## Point defects in crystals that contain cobalt, calculated distance to the site's neighbours and change in volume per atom

The table lists distance to the site's neighbours and change in volume per atom for 16 point defects in crystals that contain cobalt, calculated with PET-OMAD-S in UPET 0.3.1.

```
crystal,crystal structure,defect,mean distance to neighbours (Å),change in volume (%)
TaCo3Ni3Mo,Amm2,"V-doped, cell of 32 atoms",2.4974,-1.15
Hf4Co7Ge6,Im-3m,12.5% Ti,2.7218,-0.85
YCo2Ge2,I4/mmm,"Si-doped, cell of 25 atoms",2.2951,-0.70
TiCoNiSi3,R3m,"V-doped, −1% biaxial strain in the (0001) plane, cell of 24 atoms",2.5551,-0.66
CoSnO2,R-3m,"In-doped, cell of 28 atoms",2.2651,-0.47
NbCo3,Cu3Au type,"Ta-doped, cell of 32 atoms",2.5379,0.00
TaCo2Ru,P4/mmm,12.5% Pd,2.6279,0.18
CoNiSi4,R-3m,"Ga-doped, cell of 24 atoms",2.3664,0.76
TiTaCo6,P4/mmm,"Zr-doped, cell of 32 atoms",2.5702,0.85
AlCo2Si2,P-3m1,"In-doped, cell of 45 atoms",2.4615,1.54
Co2NiSi6,P-3m1,4.17% In,2.4550,2.03
TaCo2Mo,Cmmm,12.5% Pd,2.6997,2.18
CoNiSi2,Pmn2_1,"6.25% Sb, −1.5% biaxial strain in the (100) plane",2.5269,2.26
Co2Ni2Si7Ge,Fmm2,"In-doped, cell of 24 atoms",2.4700,3.28
CoNi3Si8,I4/mmm,"Sb-doped, cell of 24 atoms",2.4406,4.10
LiCo6P4,P-6m2,25% Te,2.4491,10.80
```

No clear link between distance to the site's neighbours and change in volume per atom appears in these data. Of all entries, LiCo6P4 with 25% Te has the largest change in volume per atom and V-doped TaCo3Ni3Mo the smallest change in volume per atom, at 10.80 % and -1.15 %. With distance to the site's neighbours values of 2.4615 Å and 2.4491 Å, In-doped AlCo2Si2 and LiCo6P4 with 25% Te are close, yet their change in volume per atom differs clearly: 1.54 % against 10.80 %.